### Elastic constant C44 and mean nearest-neighbour distance of crystals of space group P-3m1

Here are 8 crystals of space group P-3m1. The columns show elastic constant C44 and mean nearest-neighbour distance. These are calculated values. The method is PET-OMat-S, and the program is UPET.

| crystal | C44 (GPa) | mean nearest-neighbour distance (Å) |
|---|---|---|
| MoSe2O9 | 161 | 1.81 |
| LaScAl2O6 | 114 | 1.95 |
| Nb4Cr2C3 | 59 | 2.11 |
| ZrCr2N3 | 128 | 2.13 |
| Co2NiCu3 | 39 | 2.43 |
| Lu2MgC2 | 104 | 2.46 |
| Hf4Mo2BN | 23 | 2.46 |
| HfPdTe4 | 8 | 2.80 |

Among these crystals, MoSe2O9 has the highest elastic constant C44. HfPdTe4 has the lowest one. A larger mean nearest-neighbour distance mostly goes with a lower elastic constant C44. The link is not strict. An exception is Lu2MgC2 compared with Co2NiCu3. Its mean nearest-neighbour distance is larger: 2.46 Å versus 2.43 Å. Its elastic constant C44 is higher: 104 GPa versus 39 GPa.